Table of point defects in crystals that contain tin with their computed distance to the site's neighbours and change in volume per atom

Let's start with the table. It holds the distance to the site's neighbours and change in volume per atom of 9 point defects in crystals that contain tin, all computed with LDA in CP2K 2026.2.

| crystal | crystal structure | defect | mean distance to neighbours (Å) | change in volume (%) |
|---|---|---|---|---|
| Si2GeSn | Pmm2 | 6.25% B, +1.5% biaxial strain in the (001) plane | 2.139 | -1.32 |
| Si6GeSn | P-42m | P-doped, cell of 32 atoms | 2.335 | -1.04 |
| Ti2Sn2Te3S5 | Pm | 10% Cl | 2.697 | 2.00 |
| TiSn2S6 | C2/m | Bi-doped, cell of 27 atoms | 2.718 | 0.51 |
| Si3Ge9Sn4 | P3m1 | 25% In | 2.609 | -0.13 |
| Ge4SnTe5 | R3m | 20% I | 3.243 | 0.76 |
| SiGe6Sn5 | P3m1 | 5.56% As | 2.525 | 0.10 |
| Sn | P6_3/mmc | 3.12% Sb | 2.851 | 0.81 |
| Si3Ge4Sn | Amm2 | 6.25% Sb, +2.4% biaxial strain in the (001) plane | 2.641 | 0.29 |

If you scan the change in volume per atom column, the top value belongs to Ti2Sn2Te3S5 with 10% Cl with 2.00 % and the bottom value to Si2GeSn with 6.25% B with -1.32 %. If you sort by distance to the site's neighbours, the change in volume per atom tends to climb along with it. It is a tendency, not a strict rule. One pair that breaks the pattern is Ge4SnTe5 with 20% I and Ti2Sn2Te3S5 with 10% Cl. The distance to the site's neighbours of Ge4SnTe5 with 20% I is 3.243 Å and that of Ti2Sn2Te3S5 with 10% Cl is 2.697 Å, yet the change in volume per atom of Ge4SnTe5 with 20% I, 0.76 %, is smaller than the 2.00 % of Ti2Sn2Te3S5 with 10% Cl. If we split the table, the 5 crystals that contain silicon average -0.42 % in change in volume per atom, and the others average 1.02 %. Ti2Sn2Te3S5 with 10% Cl and Bi-doped TiSn2S6 have nearly the same distance to the site's neighbours, 2.697 Å and 2.718 Å, but their change in volume per atom differs clearly: 2.00 % against 0.51 %.